We consider here 8 crystals that contain palladium, whose volume per atom, Young's modulus, Debye temperature and longitudinal speed of sound were computed with r2SCAN in VASP 6.6.1 and are listed in the table that follows.

```
crystal               volume per atom (Å³)  Young's modulus (GPa)  elastic Debye temperature (K)  longitudinal speed of sound (km/s)
PdP2 (Pa-3)                         15.747                    245                            540                                 6.9
Al2Pd (antifluorite)                17.116                    104                            354                                 5.8
TiPd3 (Cu3Au type)                  14.792                    241                            406                                 5.6
VPd2 (Immm)                         14.165                    216                            387                                 5.6
FePd3 (Cu3Au type)                  14.409                    198                            360                                 5.2
PdS (P4_2/m)                        17.367                     98                            301                                 5.1
ScPd3 (Cu3Au type)                  15.772                    174                            348                                 5.1
Cu3Pd (Cu3Au type)                  12.442                    141                            331                                 4.9
```

There is a general tendency for the Young's modulus to be higher in those crystals whose Debye temperature is higher. The tendency does not hold for Al2Pd and ScPd3. Although the Debye temperature of Al2Pd is higher (354 K as against 348 K), its Young's modulus of 104 GPa is lower than the 174 GPa of ScPd3. A similar Debye temperature does not guarantee a similar Young's modulus: Al2Pd (354 K) and ScPd3 (348 K) have Young's moduli of 104 GPa and 174 GPa respectively.